Calculations were carried out with GPAW at the r2SCAN level for 12 nitrogen interstitials. The density of states near the Fermi level and defect formation energy obtained are listed below.

| crystal | crystal structure | defect | DOS within 0.4 eV of the Fermi level (states/eV per atom) | defect formation energy (eV) |
|---|---|---|---|---|
| CdSnB4 | Pmmm | N interstitial, cell of 25 atoms | 0.20 | 5.7 |
| TiN | rock salt | N interstitial, cell of 33 atoms | 0.38 | 4.8 |
| TaMoCN | P3m1 | N interstitial, cell of 33 atoms | 0.30 | 3.8 |
| ZrB2 | P6/mmm | N interstitial, cell of 25 atoms | 0.16 | 3.6 |
| MoB2 | R-3m | N interstitial, cell of 25 atoms | 0.21 | 3.1 |
| ZrTiN2 | P-6m2 | N interstitial, cell of 37 atoms | 0.29 | 3.0 |
| Pt | fcc | N interstitial, cell of 28 atoms | 1.19 | 2.3 |
| AuPt | R-3m | N interstitial, cell of 33 atoms | 0.50 | 2.2 |
| YB6 | Pm-3m | N interstitial, cell of 29 atoms | 0.14 | 1.4 |
| AlIn3PN3 | P3m1 | N interstitial, cell of 33 atoms | 0.12 | 1.2 |
| ScBe5 | P6/mmm | N interstitial, cell of 37 atoms | 0.22 | -0.2 |
| Ti | fcc | N interstitial, cell of 28 atoms | 1.42 | -4.2 |

Of all entries, the N interstitial in Ti has the highest density of states near the Fermi level and the N interstitial in AlIn3PN3 the lowest, with 1.42 states/eV per atom and 0.12 states/eV per atom respectively. Within this table, the density of states near the Fermi level shows no recognisable trend with the defect formation energy. For the 4 entries that contain boron, the density of states near the Fermi level averages 0.18 states/eV per atom. The remaining entries average 0.55 states/eV per atom.